### Crystals that contain zirconium: calculated minimum direct gap and density

Calculations with PBEsol, run in the unnamed plane-wave code, gave the minimum direct gap and density of 11 crystals that contain zirconium, which are listed in the table.

```
crystal,structure,minimum direct gap (eV),density (g/cm³)
ZrHfSn2O6,P4/mmm,1.69,7.2
Zr4SO7,Pmm2,1.73,5.4
ZrTi3O8,Cmmm,2.10,4.6
ZrTiSnPbO6,Pmm2,2.12,6.9
ZrHf2Pb3O9,Pmm2,2.60,9.4
ZrHf2TiO8,Immm,2.72,7.2
Ba2ZrO4,I4/mmm,3.14,6.2
Ba4Zr3HfO12,P4/mmm,3.37,6.8
Ba2SrZr3O9,Pmm2,3.43,6.0
Zr4HfO10,Immm,3.48,7.2
BaSrZrSnO6,F-43m,4.31,6.3
```

The minimum direct gap ranged from 1.69 eV for ZrHfSn2O6 to 4.31 eV for BaSrZrSnO6, so these two crystals had the smallest and the largest minimum direct gap in the set. In this table, the density and the minimum direct gap showed no clear relation. With a density of 6.2 g/cm³ for Ba2ZrO4 and 6.3 g/cm³ for BaSrZrSnO6, the two crystals were close in density, yet their minimum direct gap came out clearly apart, at 3.14 eV and 4.31 eV.